# Films with (001) faces and their electron affinity, minimum direct gap, ionisation energy and surface energy

Here are 19 films with (001) faces, and for each one we've got the electron affinity, minimum direct gap, ionisation energy and surface energy, computed with PBEsol using Quantum ESPRESSO.

| crystal | crystal structure | film | electron affinity (eV) | minimum direct gap (eV) | ionisation energy (eV) | surface energy (J/m²) |
|---|---|---|---|---|---|---|
| NaClO4(001) | Cmcm | 14.2 Å | 2.1 | 5.965 | 7.61 | 0.109 |
| K4NaCl5(001) | I4/m | 9.2 Å | 1.3 | 4.970 | 6.26 | 0.127 |
| RbTcO4(001) | I4_1/a | 9.8 Å | 3.9 | 3.613 | 7.54 | 0.132 |
| SrZnO2(001) | Pnma | 11.3 Å | 3.5 | 1.881 | 5.41 | 1.042 |
| KF(001) | rock salt | 5.3 Å | 0.8 | 5.173 | 6.00 | 0.189 |
| CsI(001) | rock salt | 7.6 Å | 1.5 | 4.007 | 5.48 | 0.075 |
| ZrHfO4(001) | P2_1 | 15.7 Å | 1.6 | 2.260 | 3.83 | 2.606 |
| MgS(001) | rock salt | 7.8 Å | 2.8 | 3.189 | 5.58 | 0.508 |
| TaNO(001) | P2_1/c | 7.7 Å | 5.1 | 1.878 | 6.97 | 1.867 |
| SiO2(001) | P4_32_12 | 9.1 Å | 4.7 | 3.204 | 7.87 | 2.010 |
| ScGaN2(001) | Fd-3m | 6.5 Å | 2.8 | 1.669 | 4.26 | 1.079 |
| NaVO3(001) | C2/c | 5.5 Å | 4.1 | 3.277 | 7.37 | 0.361 |
| MgGeO3(001) | Pnma | 7.4 Å | 4.9 | 1.872 | 6.73 | 1.401 |
| CaBr2(001) | Pnnm | 4.3 Å | 2.6 | 4.824 | 7.42 | 0.232 |
| Sc3Ga2N5(001) | C2/m | 9.8 Å | 4.3 | 0.903 | 5.24 | 1.901 |
| Ta2O5(001) | C2/c | 8.0 Å | 5.4 | 3.022 | 8.35 | 1.632 |
| MgWO4(001) | P2/c | 4.9 Å | 3.3 | 4.449 | 7.77 | 0.941 |
| Sc2SnO5(001) | Cmcm | 5.2 Å | 1.9 | 3.200 | 4.83 | 1.485 |
| La2O3(001) | P-3m1 | 12.1 Å | 1.5 | 4.057 | 5.56 | 0.772 |

The range of minimum direct gap runs from 0.903 eV for Sc3Ga2N5(001) up to 5.965 eV for NaClO4(001). Crystals with a larger minimum direct gap mostly have a lower surface energy. It doesn't hold for SiO2(001) compared with ScGaN2(001). Its minimum direct gap is larger (3.204 eV against 1.669 eV), yet its surface energy, at 2.010 J/m², is higher than that of ScGaN2(001), at 1.079 J/m². KF(001) and CsI(001) don't follow it either: KF(001) has the larger minimum direct gap, 5.173 eV to 4.007 eV for CsI(001), but a surface energy of 0.189 J/m², which is higher than the 0.075 J/m² of CsI(001). If you only looked at minimum direct gap, you'd call MgS(001) (3.189 eV) and SiO2(001) (3.204 eV) alike. Their surface energy of 0.508 J/m² and 2.010 J/m² says otherwise.